For 18 point defects in crystals that contain silicon, we calculated the maximum atomic spin moment and gap between filled and empty levels with PBE, using CP2K. The results are collected in the following table.

| crystal | crystal structure | defect | max. spin moment of an atom (μB) | gap between filled and empty levels (eV) |
|---|---|---|---|---|
| ZrPtSi | half-Heusler | V-doped, cell of 24 atoms | 1.409 | 0.00 |
| SiO2 | P6_322 | Cu interstitial, cell of 37 atoms | 0.852 | 0.54 |
| Ge2SiN4 | P2_1/m | C-doped, cell of 28 atoms | 0.819 | 0.76 |
| SiGeO4 | C222_1 | F-doped, cell of 24 atoms | 0.734 | 1.22 |
| Li2Si2O5 | Ccc2 | B-doped, cell of 36 atoms | 0.608 | 0.42 |
| Si2GeN4 | Cc | N vacancy (site 3 of 4), cell of 27 atoms | 0.540 | 0.37 |
| Si3N4 | P6_3/m | N interstitial, cell of 29 atoms | 0.484 | 0.82 |
| Si3Ge3N8 | Pm | N vacancy (site 1 of 8), cell of 27 atoms | 0.436 | 0.00 |
| TiSi2O6 | C222 | 25% Sb | 0.406 | 0.31 |
| Si2GeSn3N8 | Pm | Al-doped, cell of 28 atoms | 0.315 | 0.00 |
| In2SiGeO7 | Cm | Hg-doped, cell of 44 atoms | 0.197 | 0.14 |
| HfSiC2 | R3m | Sb-doped, +2.25% biaxial strain in the (0001) plane, cell of 28 atoms | 0.158 | 0.00 |
| Si | I-43m | Ga-doped, cell of 46 atoms | 0.115 | 0.00 |
| Si11Ge | Cm | Si vacancy (site 1 of 11), cell of 35 atoms | 0.040 | 0.00 |
| Si3Ge7 | R3m | Ge vacancy (site 2 of 7), cell of 29 atoms | 0.018 | 0.00 |
| Si7Sn5 | P3m1 | Si vacancy (site 2 of 7), cell of 35 atoms | 0.015 | 0.00 |
| SiC | P6_3mc | Si vacancy (site 1 of 2), cell of 31 atoms | 0.000 | 0.00 |
| Si13Ge3 | Cm | Si vacancy (site 2 of 13), cell of 31 atoms | 0.000 | 0.00 |

In most cases, the crystal with the larger maximum atomic spin moment also has the larger gap between filled and empty levels. An exception: V-doped ZrPtSi has a maximum atomic spin moment of 1.409 μB and TiSi2O6 with 25% Sb one of 0.406 μB, so the maximum atomic spin moment of V-doped ZrPtSi is larger. Even so, the gap between filled and empty levels of V-doped ZrPtSi (0.00 eV) is smaller than that of TiSi2O6 with 25% Sb (0.31 eV).